This table collects PBEsol results for the density and volume per atom of 8 crystals of space group P-62m. I performed the calculations with VASP. The column of mean atomic masses reflects only the composition given by each formula, not the calculations.

| crystal | mean atomic mass (u) | density (g/cm³) | volume per atom (Å³) |
|---|---|---|---|
| NiIrSi | 93.0 | 12.8 | 12.07 |
| MgCd5 | 97.7 | 7.9 | 20.65 |
| CaAgGe | 73.5 | 5.9 | 20.74 |
| Au6Si2C | 138.9 | 14.2 | 16.25 |
| Zr3Cu3PdSi2 | 69.7 | 7.4 | 15.64 |
| Ga2Ni6P | 58.1 | 8.5 | 11.31 |
| KTe | 83.3 | 3.3 | 41.51 |
| NaLi5 | 9.6 | 0.7 | 22.79 |

As a rule, though not without exceptions, the crystals with a higher density are those whose volume per atom is smaller. An exception is found for Au6Si2C and Ga2Ni6P: the density of Au6Si2C is higher (14.2 g/cm³ against 8.5 g/cm³), yet its volume per atom is larger (16.25 Å³ against 11.31 Å³). The higher density of Au6Si2C compared with Ga2Ni6P comes from its heavier atoms, with a mean atomic mass of 138.9 u against 58.1 u. Density equals the mean atomic mass over the volume per atom, so the greater mass outweighs the larger volume per atom of Au6Si2C. Averaged over the 3 crystals that contain silicon, the volume per atom is 14.65 Å³. The remaining crystals average 23.40 Å³.